## Results for films that contain platinum: work function and density of states near the Fermi level

The table lists the work function and density of states near the Fermi level of 8 films that contain platinum, calculated with optB88-vdW in VASP 6.6.1. All structures had been relaxed with PBE prior to these calculations.

```
crystal          crystal structure                     film  work function (eV)  DOS within 0.2 eV of the Fermi level (states/eV per atom)
Pt2SiGe(100)                Pmn2_1                    3.7 Å               5.053                                                      0.487
AlPt(110)                CsCl type                    6.6 Å               4.889                                                      0.370
Pt4Si2GePb(010)                  –  12 Å, Pb at the surface               4.351                                                      0.429
LuPtBi(110)           half-Heusler                   11.8 Å               4.066                                                      0.210
Ni3AuPt(100)                     –   8 Å, Au at the surface               5.308                                                      1.593
MnNi3Pt(100)                     –   8 Å, Mn at the surface               4.534                                                      1.199
CuPt(11-20)                WC type                    8.2 Å               5.250                                                      0.821
PtSi(001)                     Pnma                    6.0 Å               4.938                                                      0.535
```

Crystals with a higher density of states near the Fermi level tend to have a larger work function as well. MnNi3Pt(100) departs from this trend: its density of states near the Fermi level of 1.199 states/eV per atom exceeds the 0.487 states/eV per atom of Pt2SiGe(100), yet its work function of 4.534 eV is smaller than the 5.053 eV of Pt2SiGe(100). The largest work function belongs to Ni3AuPt(100) (5.308 eV), the smallest to LuPtBi(110) (4.066 eV).